### Calculated mean nearest-neighbour distance, surface energy and ionisation energy of films with (010) faces

The table that follows gathers 10 films with (010) faces together with their mean nearest-neighbour distance, surface energy and ionisation energy. The values are not measured but calculated, with PBE as implemented in VASP.

| crystal | crystal structure | film | mean nearest-neighbour distance (Å) | surface energy (J/m²) | ionisation energy (eV) |
|---|---|---|---|---|---|
| Sb2Te2S(010) | C2/m | 6.2 Å | 2.661 | 0.30 | 4.76 |
| AlGaIn2As4(010) | Cm | 8.4 Å | 2.521 | 0.50 | 5.04 |
| AlGaIn2N4(010) | Cm | 5.0 Å | 1.938 | 1.50 | 5.25 |
| HfTiO4(010) | P2_1/m | 7.3 Å | 1.882 | 0.48 | 7.37 |
| Sc3Al2N5(010) | Immm | 6.6 Å | 2.118 | 1.04 | 3.94 |
| Al2InSb3(010) | Imm2 | 6.7 Å | 2.724 | 0.54 | 4.75 |
| Al4SbAs3(010) | Cm | 4.1 Å | 2.450 | 0.51 | 5.48 |
| InAlN2(010) | Pmc2_1 | 17.4 Å | 1.961 | 1.45 | 5.06 |
| SiO2(010) | Pna2_1 | 10.7 Å | 1.602 | 1.89 | 8.06 |
| LaBO3(010) | P2_1/m | 5.1 Å | 1.567 | 0.92 | 6.50 |

No crystal in the table exceeds SiO2(010) in ionisation energy (8.06 eV), and none falls below Sc3Al2N5(010) (3.94 eV). By and large, mean nearest-neighbour distance and ionisation energy run against each other in this table.

A counterexample: Sb2Te2S(010) (mean nearest-neighbour distance 2.661 Å, ionisation energy 4.76 eV) and Sc3Al2N5(010) (mean nearest-neighbour distance 2.118 Å, ionisation energy 3.94 eV). The mean nearest-neighbour distance of Sb2Te2S(010) is larger, yet its ionisation energy is higher. Among the crystals that contain oxygen, of which there are 3, the ionisation energy averages 7.31 eV, while among the rest it averages 4.90 eV.